**Density, mean nearest-neighbour distance and formation energy in crystals that contain rhodium from calculations**

The table below gives the density, mean nearest-neighbour distance and formation energy for 19 crystals that contain rhodium. All numbers come from PET-OMat-S calculations run in UPET.

| crystal | density (g/cm³) | mean nearest-neighbour distance (Å) | formation energy (eV/atom) |
|---|---|---|---|
| CoRhRu (Imm2) | 11.341 | 2.58 | 0.10 |
| NiCuRh (Fmm2) | 9.874 | 2.48 | 0.16 |
| Mn4Fe7RhSi4 (P-43m) | 7.688 | 2.41 | −0.37 |
| Co2RhRu (P4/mmm) | 10.871 | 2.58 | 0.14 |
| Al3Co2Rh (P4/mmm) | 6.807 | 2.50 | −0.75 |
| Fe5CoPd3Rh (P4mm) | 9.527 | 2.60 | −0.03 |
| Al4CoNi2Rh (Imma) | 6.482 | 2.51 | −0.72 |
| Al3RhRu2 (Cmmm) | 7.897 | 2.59 | −0.81 |
| Al3Rh2Ru (P4/mmm) | 7.948 | 2.58 | −0.97 |
| Al2NiCu2Rh3 (Fmm2) | 8.686 | 2.58 | −0.31 |
| Rh4AsP (R-3m) | 9.568 | 2.41 | −0.60 |
| RhIr3 (C2/m) | 19.620 | 2.72 | −0.02 |
| InFe2Rh3 (P-3m1) | 10.041 | 2.60 | −0.15 |
| Al8Ni5Cu2Rh (Cmmm) | 6.133 | 2.52 | −0.59 |
| Ni2Rh (CdI2 type) | 10.062 | 2.52 | 0.06 |
| Co4NiRh (Cm) | 9.575 | 2.47 | 0.02 |
| Ti2Al3RhRu4 (P4mm) | 8.097 | 2.61 | −0.78 |
| YRh3B (Pm-3m) | 9.172 | 2.27 | −0.79 |
| FeRh2Sn (Heusler) | 10.288 | 2.71 | −0.24 |

- When the formation energy is higher, the density is usually higher too.
- One exception can be seen when NiCuRh is compared with RhIr3. NiCuRh has the higher formation energy, 0.16 eV/atom against −0.02 eV/atom. But its density is lower, 9.874 g/cm³ against 19.620 g/cm³.
- The tendency also fails for Mn4Fe7RhSi4 and YRh3B. Mn4Fe7RhSi4 has a formation energy of −0.37 eV/atom, while YRh3B has −0.79 eV/atom. So Mn4Fe7RhSi4 has the higher formation energy. Its density is lower, though, with 7.688 g/cm³ against 9.172 g/cm³ for YRh3B.
- Of all crystals in the table, RhIr3 has the highest density, at 19.620 g/cm³. Al8Ni5Cu2Rh has the lowest density, at 6.133 g/cm³.
- Of the crystals in the table, 7 contain aluminium. Their mean density is 7.436 g/cm³. The mean density of all others is 10.636 g/cm³.